### Overview of effective hole mass and effective electron mass in crystals of space group R-3m that contain nitrogen

The table lists the effective hole mass and effective electron mass of 6 crystals of space group R-3m that contain nitrogen, calculated with PBE in Quantum ESPRESSO. A prior relaxation with PBEsol provided the crystal structures for these calculations. Values of mean atomic mass follow from each formula and are not outputs of the calculations.

```
crystal   hole mass (mₑ)  mean atomic mass (u)  electron mass (mₑ)
ScInN2              0.41                  46.9               0.728
YGaN2               0.69                  46.7               0.414
Sc3In2N5            0.41                  43.5               0.626
Sc3InN4             0.40                  38.2               0.427
YAlN2               0.40                  36.0               0.286
Si3Ge3N8            0.84                  29.6               0.373
```

The largest effective electron mass in the table belongs to ScInN2 (0.728 mₑ), the smallest to YAlN2 (0.286 mₑ). Most crystals with a higher mean atomic mass also show a larger effective electron mass, although the pattern is not strict. Compare YGaN2 and Sc3In2N5: the mean atomic mass is 46.7 u for YGaN2 and 43.5 u for Sc3In2N5, yet the effective electron mass of YGaN2, 0.414 mₑ, is smaller than that of Sc3In2N5, 0.626 mₑ. The effective electron mass of ScInN2 is 0.728 mₑ and that of YGaN2 is 0.414 mₑ, although their mean atomic mass is nearly the same: 46.9 u against 46.7 u. A mean effective electron mass of 0.594 mₑ holds for the 3 crystals that contain indium, and a mean of 0.358 mₑ for all others.